### Net spin moments per atom for a set of crystals of space group P4/mmm

The table lists the net spin moments per atom of 16 crystals of space group P4/mmm, calculated with LDA in VASP 6.6.1. The crystal structures were relaxed beforehand with PBE. Note on the mass column: these values follow from the formulas and are not calculated results.

| crystal | mean atomic mass (u) | net moment per atom (μB) |
|---|---|---|
| RbYCr2O6 | 37.4 | 0.400 |
| SrCaRu2O6 | 42.6 | 0.260 |
| Al2CoNi | 42.9 | 0.050 |
| KLaRu2O6 | 47.6 | 0.000 |
| La2TiFeO6 | 47.8 | 0.254 |
| Al4Co2NiRh | 48.4 | 0.059 |
| Mn2GaFeC | 49.5 | 0.641 |
| GaFe2NiN | 50.8 | 0.625 |
| Mn2FeSnC | 59.3 | 0.455 |
| MnZn3 | 62.8 | 0.000 |
| V3Zn8Pt | 72.6 | 0.000 |
| TiTaCo6 | 72.8 | 0.000 |
| NiMo | 77.3 | 0.000 |
| FeCoPd2 | 81.9 | 1.356 |
| FeAgPd6 | 100.3 | 0.557 |
| FeAuPd6 | 111.4 | 0.583 |

Sorting the crystals by mean atomic mass leaves the net spin moment per atom without any clear order, so the two appear unrelated in this set. A mean net spin moment per atom of 0.832 μB is found for the 3 crystals that contain palladium, against 0.211 μB for the remaining ones.